Here we list lattice parameter a and density for 11 crystals of the Cu3Au type. The calculations used vdW-DF-cx and were run in SIESTA 5.4.2. The column for mean atomic mass is taken from the formula. No calculation was needed for it.

```
crystal	a (Å)	mean atomic mass (u)	density (g/cm³)
Ni3Pt	3.6116	92.8	13.084
Cu3Au	3.7369	96.9	12.334
FeIr3	3.7858	158.1	19.358
TaRh3	3.8602	122.4	14.136
HfIr3	3.9354	188.8	20.573
InAg3	4.1731	109.6	10.018
YAl3	4.2442	42.5	3.689
MgIn3	4.6155	92.2	6.228
CaSn3	4.7444	99.1	6.161
NaPb3	4.8961	161.1	9.120
SrBi3	5.0461	178.6	9.235
```

As a rule of thumb, a higher density comes with a smaller lattice parameter a in this table. Some crystals do not follow it. Compare SrBi3 and YAl3. SrBi3 has the higher density, 9.235 g/cm³ against 3.689 g/cm³. But its lattice parameter a is larger, 5.0461 Å against 4.2442 Å. This also happens for HfIr3 and Ni3Pt. HfIr3 has a higher density than Ni3Pt (20.573 g/cm³ vs. 13.084 g/cm³). Its lattice parameter a is still larger than that of Ni3Pt (3.9354 Å vs. 3.6116 Å). The lattice parameter a is largest for SrBi3 and smallest for Ni3Pt. The values are 5.0461 Å and 3.6116 Å.